## Crystals that contain silicon: mean nearest-neighbour distances

This table contains 17 crystals that contain silicon. Their mean nearest-neighbour distances were not taken from experiment but calculated with PW91 in VASP 6.6.1. The mean atomic mass listed in the table follows from the formula of each crystal rather than from the computed results.

```json
[
  {"crystal": "WMoSi (R3m)", "mean nearest-neighbour distance (Å)": 2.6782, "mean atomic mass (u)": 102.62},
  {"crystal": "SiGe (NiAs type)", "mean nearest-neighbour distance (Å)": 2.6512, "mean atomic mass (u)": 50.36},
  {"crystal": "WSi2 (I4/mmm)", "mean nearest-neighbour distance (Å)": 2.6143, "mean atomic mass (u)": 80.00},
  {"crystal": "VW2Si5Ge (I4mm)", "mean nearest-neighbour distance (Å)": 2.5990, "mean atomic mass (u)": 70.19},
  {"crystal": "VOs2Si (Heusler)", "mean nearest-neighbour distance (Å)": 2.5950, "mean atomic mass (u)": 114.87},
  {"crystal": "ZrSiSe4 (Cmmm)", "mean nearest-neighbour distance (Å)": 2.5318, "mean atomic mass (u)": 72.53},
  {"crystal": "ZrRuSi2 (Pmc2_1)", "mean nearest-neighbour distance (Å)": 2.5142, "mean atomic mass (u)": 62.12},
  {"crystal": "Si3Ge3Pb2 (Cm)", "mean nearest-neighbour distance (Å)": 2.4978, "mean atomic mass (u)": 89.57},
  {"crystal": "SiSn2C (P-4m2)", "mean nearest-neighbour distance (Å)": 2.3715, "mean atomic mass (u)": 69.38},
  {"crystal": "NiSi (Pnma)", "mean nearest-neighbour distance (Å)": 2.2870, "mean atomic mass (u)": 43.39},
  {"crystal": "Si3Ge2C (P3m1)", "mean nearest-neighbour distance (Å)": 2.1697, "mean atomic mass (u)": 40.25},
  {"crystal": "ZrHf2SiO8 (Pmmm)", "mean nearest-neighbour distance (Å)": 1.9837, "mean atomic mass (u)": 50.36},
  {"crystal": "TiCd2SiO6 (Fm-3m)", "mean nearest-neighbour distance (Å)": 1.9768, "mean atomic mass (u)": 39.68},
  {"crystal": "SiC (P3m1)", "mean nearest-neighbour distance (Å)": 1.8951, "mean atomic mass (u)": 20.05},
  {"crystal": "SiGe3O8 (P2/m)", "mean nearest-neighbour distance (Å)": 1.8600, "mean atomic mass (u)": 31.16},
  {"crystal": "Si3N4 (I-43d)", "mean nearest-neighbour distance (Å)": 1.7554, "mean atomic mass (u)": 20.04},
  {"crystal": "TiSi2O6 (C222)", "mean nearest-neighbour distance (Å)": 1.6496, "mean atomic mass (u)": 22.23}
]
```

A tendency is seen for the mean atomic mass to be higher where the mean nearest-neighbour distance is larger. One deviation is found for SiGe and Si3Ge3Pb2. The mean nearest-neighbour distance is 2.6512 Å for SiGe and 2.4978 Å for Si3Ge3Pb2, while the mean atomic mass is 50.36 u and 89.57 u, so the mean atomic mass of SiGe is lower despite its larger mean nearest-neighbour distance.